We calculated band gap, formation energy and volume per atom for 9 crystals that contain yttrium with PBEsol, using VASP. The table gives the results.

```
crystal,band gap (eV),formation energy (eV/atom),volume per atom (Å³)
YHf2InO7 (C2),3.43,-3.09,15.41
Y2TaNbO8 (P2),3.55,-3.34,12.06
Y2Al3N5 (Immm),1.04,-1.27,11.02
YAlGa2N4 (P3m1),1.88,-0.93,12.62
YGaSi (P-62m),0.00,-0.54,19.09
RbY2AgF8 (P2/m),2.91,-3.37,15.53
LaYGa2O6 (R32),3.84,-2.79,11.34
SrYGa8 (C2/m),0.00,-0.42,19.76
YSc2InO6 (R3),3.85,-3.12,12.52
```

The band gap and the formation energy largely run against each other: a larger band gap usually comes with a lower formation energy. LaYGa2O6 departs from this. Its band gap is larger than that of RbY2AgF8 (3.84 eV against 2.91 eV), yet its formation energy is higher (−2.79 eV/atom against −3.37 eV/atom). The formation energy is highest for SrYGa8, at −0.42 eV/atom, and lowest for RbY2AgF8, at −3.37 eV/atom. The 4 crystals that contain oxygen have a mean formation energy of −3.08 eV/atom, the others one of −1.31 eV/atom.